For 10 crystals of space group P4/mmm, we collect here the density, formation energy and maximum atomic spin moment as obtained from PBEsol calculations carried out in VASP.

```
crystal,density (g/cm³),formation energy (eV/atom),max. spin moment of an atom (μB)
Mn2Pd5Pt,12.15,-0.2091,3.81
Mn5CdSe,7.78,0.2791,3.17
Mn3Zn5Ag2,8.55,0.0338,2.86
Fe6CoNi5,8.83,-0.0338,2.56
Co2Cu,7.71,0.8325,1.73
VAlCo2,7.07,-0.3867,0.80
Sc2InCo,6.00,-0.4407,0.78
Ba2CrNiO6,6.44,-2.0079,0.69
Sc2V2CoCu,5.85,0.0040,0.64
LiCo4Bi2P,7.59,-0.0968,0.09
```

In most cases, a crystal with a higher density than another also has a larger maximum atomic spin moment. Not every pair follows this pattern. Although LiCo4Bi2P has a higher density than Sc2InCo, 7.59 g/cm³ versus 6.00 g/cm³, its maximum atomic spin moment of 0.09 μB is smaller than that of Sc2InCo, which is 0.78 μB. At one end of the range stands Mn2Pd5Pt, with a density of 12.15 g/cm³, and at the other Sc2V2CoCu, with 5.85 g/cm³. Although the density of Co2Cu (7.71 g/cm³) is close to that of LiCo4Bi2P (7.59 g/cm³), the maximum atomic spin moment is quite different: 1.73 μB for Co2Cu against 0.09 μB for LiCo4Bi2P.